Point defects in crystals that contain zirconium, change in volume per atom and density of states near the Fermi level from calculation

We report calculated change in volume per atom and density of states near the Fermi level for 17 point defects in crystals that contain zirconium. Calculations used PBEsol in VASP.

```
crystal     crystal structure                                             defect  change in volume (%)  DOS within 0.4 eV of the Fermi level (states/eV per atom)
ZrC                 rock salt                                           12.5% Ta                  −2.1                                                      0.182
ZrCuSiAs               P4/nmm    12.5% Ge, +2% biaxial strain in the (001) plane                   0.0                                                      0.193
Zr2CN                  P4/mmm                         Hf-doped, cell of 32 atoms                  −0.3                                                      0.238
ZrHfN2                  P-6m2  12.5% O, −1.2% biaxial strain in the (0001) plane                   0.3                                                      0.286
ZrHf2CN2                 P3m1                         Cl-doped, cell of 24 atoms                   2.9                                                      0.290
ZrHf3N4                 Pm-3m                          O-doped, cell of 32 atoms                   0.1                                                      0.295
Zr2HfCN2                P-3m1                         Si-doped, cell of 24 atoms                   4.0                                                      0.303
Zr2Hf5NbN8                 Pm                                            6.25% O                   0.1                                                      0.309
ZrTiSi4                  F222                                           6.25% As                   0.4                                                      0.311
Zr3Ti3C2N4               Pmm2                                           16.7% Hf                  −0.4                                                      0.331
ZrAlMoN3                 I4mm                                            16.7% S                   8.4                                                      0.372
Zr2N                   rutile                                              25% O                  −0.3                                                      0.499
Zr3Hf2Al                  R32                         Nb-doped, cell of 24 atoms                  −0.9                                                      0.915
Zr3Au                   Pm-3n                         In-doped, cell of 32 atoms                   0.8                                                      0.989
Zr2Rh                  I4/mcm                         Pd-doped, cell of 24 atoms                   0.2                                                      1.238
ZrCo2             cubic Laves                                             25% Nb                  −1.7                                                      1.297
ZrV2                 I4_1/amd    25% Ta, +2.4% biaxial strain in the (001) plane                  −1.5                                                      1.637
```

The data give no consistent trend linking change in volume per atom to density of states near the Fermi level.